### Electron affinity and minimum direct gap of films that contain tellurium

This table holds calculated values of electron affinity and minimum direct gap for 8 films that contain tellurium. The calculations used PBE+D3 and were run in VASP 6.6.1. Before these calculations, all structures were relaxed with a different method, PBEsol.

| crystal | crystal structure | film | electron affinity (eV) | minimum direct gap (eV) |
|---|---|---|---|---|
| TeO2(001) | P4_32_12 | 9.3 Å | 2.738 | 2.7 |
| Zn2CdTe2Se(11-20) | P3m1 | 8.5 Å | 3.694 | 1.7 |
| MgZnHgTe3(11-20) | P3m1 | 6.7 Å | 3.650 | 1.5 |
| Cd5TeSe2S2(100) | I-4m2 | 8.6 Å | 4.210 | 1.1 |
| HgZnTe2(11-20) | R3m | 6.7 Å | 3.913 | 1.1 |
| BaTe3(100) | P-42_1m | 15.8 Å | 4.021 | 1.0 |
| InAuTe2(11-20) | R3m | 9.1 Å | 4.219 | 0.8 |
| ZnSnTeC(11-20) | R3m | 7.6 Å | 4.313 | 0.7 |

No crystal in the table exceeds the electron affinity of ZnSnTeC(11-20), and none falls below that of TeO2(001). In most pairs of crystals, the one with the larger minimum direct gap has the smaller electron affinity. Zn2CdTe2Se(11-20) and MgZnHgTe3(11-20) go against this tendency. Zn2CdTe2Se(11-20) has the larger minimum direct gap (1.7 eV against 1.5 eV), yet its electron affinity, 3.694 eV, is larger than that of MgZnHgTe3(11-20), 3.650 eV.